Ionisation energy and band gap for a set of films with (11-20) faces

For 19 films with (11-20) faces, the ionisation energy and band gap were calculated with LDA in GPAW, and the results are collected in the table. Before these calculations, the structures were relaxed with a different method, PBE.

```json
[
  {"crystal": "CuAgBr2(11-20)", "crystal structure": "P3m1", "film": "4.2 Å", "ionisation energy (eV)": 5.0, "band gap (eV)": 1.292},
  {"crystal": "GaInSb2(11-20)", "crystal structure": "P3m1", "film": "9.1 Å", "ionisation energy (eV)": 5.0, "band gap (eV)": 0.890},
  {"crystal": "GaInAsP(11-20)", "crystal structure": "P3m1", "film": "8.3 Å", "ionisation energy (eV)": 5.5, "band gap (eV)": 1.251},
  {"crystal": "In3SbP2(11-20)", "crystal structure": "P3m1", "film": "4.4 Å", "ionisation energy (eV)": 5.4, "band gap (eV)": 1.451},
  {"crystal": "In2AsP(11-20)", "crystal structure": "R3m", "film": "6.4 Å", "ionisation energy (eV)": 5.2, "band gap (eV)": 0.587},
  {"crystal": "GaInAsN(11-20)", "crystal structure": "P3m1", "film": "7.6 Å", "ionisation energy (eV)": 5.3, "band gap (eV)": 0.469},
  {"crystal": "AgInTe2(11-20)", "crystal structure": "R3m", "film": "4.7 Å", "ionisation energy (eV)": 5.5, "band gap (eV)": 1.417},
  {"crystal": "Al2PN(11-20)", "crystal structure": "R3m", "film": "5.2 Å", "ionisation energy (eV)": 5.3, "band gap (eV)": 0.745},
  {"crystal": "AlInP2(11-20)", "crystal structure": "R3m", "film": "8.1 Å", "ionisation energy (eV)": 5.6, "band gap (eV)": 1.452},
  {"crystal": "NaInF4(11-20)", "crystal structure": "R-3m", "film": "7.8 Å", "ionisation energy (eV)": 8.5, "band gap (eV)": 3.924},
  {"crystal": "In2SbAs(11-20)", "crystal structure": "P3m1", "film": "6.8 Å", "ionisation energy (eV)": 5.2, "band gap (eV)": 0.699},
  {"crystal": "Al2O3(11-20)", "crystal structure": "R-3", "film": "9.7 Å", "ionisation energy (eV)": 7.7, "band gap (eV)": 3.566},
  {"crystal": "BN(11-20)", "crystal structure": "wurtzite", "film": "6.4 Å", "ionisation energy (eV)": 6.8, "band gap (eV)": 3.482},
  {"crystal": "In2B2AsP3(11-20)", "crystal structure": "–", "film": "7 Å, As at the surface", "ionisation energy (eV)": 5.0, "band gap (eV)": 0.444},
  {"crystal": "ZnCd2Te3(11-20)", "crystal structure": "P3m1", "film": "9.2 Å", "ionisation energy (eV)": 5.5, "band gap (eV)": 1.372},
  {"crystal": "In6BiSb3As2(11-20)", "crystal structure": "–", "film": "7 Å, As at the surface", "ionisation energy (eV)": 5.0, "band gap (eV)": 0.331},
  {"crystal": "ZnBeO2(11-20)", "crystal structure": "P3m1", "film": "5.9 Å", "ionisation energy (eV)": 6.5, "band gap (eV)": 2.497},
  {"crystal": "SiGe4Sn(11-20)", "crystal structure": "P3m1", "film": "6.2 Å, H-capped", "ionisation energy (eV)": 4.7, "band gap (eV)": 1.091},
  {"crystal": "In2BiSb(11-20)", "crystal structure": "–", "film": "7 Å, Bi at the surface", "ionisation energy (eV)": 4.6, "band gap (eV)": 0.177}
]
```

The band gap ranges from 0.177 eV for In2BiSb(11-20) to 3.924 eV for NaInF4(11-20). As a rule, the crystals with the higher ionisation energy are also those whose band gap is larger. One counterexample is GaInAsN(11-20), whose ionisation energy of 5.3 eV is higher than that of CuAgBr2(11-20) (5.0 eV), although its band gap, 0.469 eV, is smaller than the 1.292 eV of CuAgBr2(11-20). In2AsP(11-20) and SiGe4Sn(11-20) also go against the trend. In2AsP(11-20) has the higher ionisation energy of the two, 5.2 eV against 4.7 eV, and still its band gap is smaller, with 0.587 eV for In2AsP(11-20) and 1.091 eV for SiGe4Sn(11-20). A mean band gap of 0.630 eV is found for the 6 crystals that contain arsenic, against 1.797 eV for all other entries.